### Crystals of space group Cmmm: Young's modulus, minimum optical phonon frequency, bulk modulus and density

Each row gives one of 6 crystals of space group Cmmm, with the Young's modulus, minimum optical phonon frequency, bulk modulus and density calculated with GFN1-xTB in tblite.

```
crystal  Young's modulus (GPa)  min. optical phonon at Γ (cm⁻¹)  bulk modulus (GPa)  density (g/cm³)
ScTi3C4                 284.33                            187.1                 217            4.898
IrRu3O8                 179.28                            140.4                 172            7.998
V4C3                    212.64                            150.2                 173            5.864
Ru3PbO8                  96.50                            105.5                  84            7.635
TaW7                    357.95                             41.5                 281           17.893
NbRu3O8                 165.01                           -118.4                 150            6.785
```

TaW7 has the highest Young's modulus in the table (357.95 GPa). The lowest belongs to Ru3PbO8 (96.50 GPa). Every crystal holds the same place in the order by Young's modulus as in the order by bulk modulus. A mean Young's modulus of 146.93 GPa holds for the 3 crystals that contain oxygen, and one of 284.97 GPa for the others. Negative entries in the phonon table stand for imaginary frequencies. An imaginary frequency indicates that the structure, as given, is not stable.